Films that contain sulfur compared by minimum direct gap, surface energy and electron affinity

Collected here are 17 films that contain sulfur together with their minimum direct gap, surface energy and electron affinity, as calculated in the unnamed plane-wave code with r2SCAN.

\begin{tabular}{lrrrrr}
\hline
crystal & crystal structure & film & minimum direct gap (eV) & surface energy (J/m²) & electron affinity (eV) \\
\hline
Ag2SnSeS2(100) & Cmc2\_1 & 18.3 Å & 0.905 & 0.19 & 4.579 \\
Mg2SnS3(10-10) & P-3m1 & 13.1 Å & 1.382 & 0.66 & 2.938 \\
SrS3(100) & Aea2 & 6.7 Å & 1.471 & 0.32 & 3.433 \\
KNa2SbS4(001) & I-42m & 11.7 Å & 2.737 & 0.22 & 3.701 \\
CdS(11-20) & wurtzite & 6.3 Å & 2.434 & 0.46 & 3.875 \\
ZrSO(100) & P4/nmm & 10.7 Å & 1.879 & 0.97 & 4.287 \\
Zn5Te3S2(11-20) & R3m & 4.1 Å & 3.087 & 0.22 & 2.815 \\
Ag2S3(100) & Fdd2 & 6.0 Å & 1.315 & 0.42 & 4.661 \\
Ag3AsS4(100) & Pmn2\_1 & 11.6 Å & 1.412 & 0.32 & 4.488 \\
KCSN(010) & Pbcm & 9.9 Å & 4.762 & 0.21 & 1.468 \\
Al2In2S5O(100) & C2 & 18.1 Å & 1.323 & 0.53 & 4.597 \\
Cu2SiS3(110) & Cmc2\_1 & 16.3 Å & 1.682 & 0.45 & 4.061 \\
ZnCd2Se2S(100) & I-4m2 & 10.5 Å & 1.827 & 0.41 & 4.114 \\
TiS2(100) & Pca2\_1 & 12.2 Å & 0.960 & 0.78 & 3.959 \\
CdHgTeS(11-20) & R3m & 8.7 Å & 1.285 & 0.16 & 4.330 \\
Zn2Cd3Se2S3(11-20) & R3m & 6.1 Å & 2.211 & 0.43 & 3.824 \\
PbS(001) & rock salt & 11.8 Å & 1.762 & 0.17 & 2.882 \\
\hline
\end{tabular}

Among these crystals, KCSN(010) has the smallest electron affinity, 1.468 eV, and Ag2S3(100) the largest, 4.661 eV. Crystals with a larger electron affinity tend to have a smaller minimum direct gap. One exception is ZrSO(100), which has a larger electron affinity than Mg2SnS3(10-10) (4.287 eV against 2.938 eV) but a larger minimum direct gap (1.879 eV against 1.382 eV). Ag3AsS4(100) and TiS2(100) likewise break the trend: Ag3AsS4(100) has the larger electron affinity (4.488 eV against 3.959 eV), yet its minimum direct gap of 1.412 eV is larger than the 0.960 eV found for TiS2(100).